The table lists the elastic constant C12, mean nearest-neighbour distance, density of states near the Fermi level and Fermi velocity of 14 elemental crystals, calculated with PBE in VASP.

```
crystal      C12 (GPa)  mean nearest-neighbour distance (Å)  DOS within 0.2 eV of the Fermi level (states/eV per atom)  mean Fermi velocity (×10⁵ m/s)
Sc (bcc)         53.20                                3.185                                                      2.572                            2.26
Sc (fcc)         42.03                                3.267                                                      1.973                            2.60
Mn (fcc)        230.73                                2.471                                                      1.512                            3.97
Nb (P6/mmm)     131.82                                2.679                                                      1.002                            4.50
Pd (bcc)        172.71                                2.717                                                      1.346                            4.54
Re (fcc)        275.47                                2.767                                                      0.859                            7.26
Mg (bcc)         36.38                                3.097                                                      0.429                           11.39
In (Pm-3m)        9.30                                3.089                                                      0.572                           12.90
Si (Pm-3m)       51.61                                2.531                                                      0.432                           13.07
Au (I4/mmm)     121.41                                2.927                                                      0.291                           13.33
In (hcp)         34.26                                3.363                                                      0.463                           13.41
Sb (Pm-3m)       14.42                                3.116                                                      0.502                           15.54
Ga (I4/mmm)      43.01                                2.982                                                      0.403                           15.60
Te (Pm-3m)       29.42                                3.201                                                      0.581                           15.60
```

For most crystals, the larger the mean nearest-neighbour distance, the lower the elastic constant C12. The trend does not always hold. Sc (fcc) has a larger mean nearest-neighbour distance than In (Pm-3m) (3.267 Å against 3.089 Å), yet its elastic constant C12 is higher: 42.03 GPa compared with 9.30 GPa. A further case is Re against Si. Although Re has the larger mean nearest-neighbour distance (2.767 Å versus 2.531 Å), its elastic constant C12 is higher, at 275.47 GPa compared with 51.61 GPa for Si.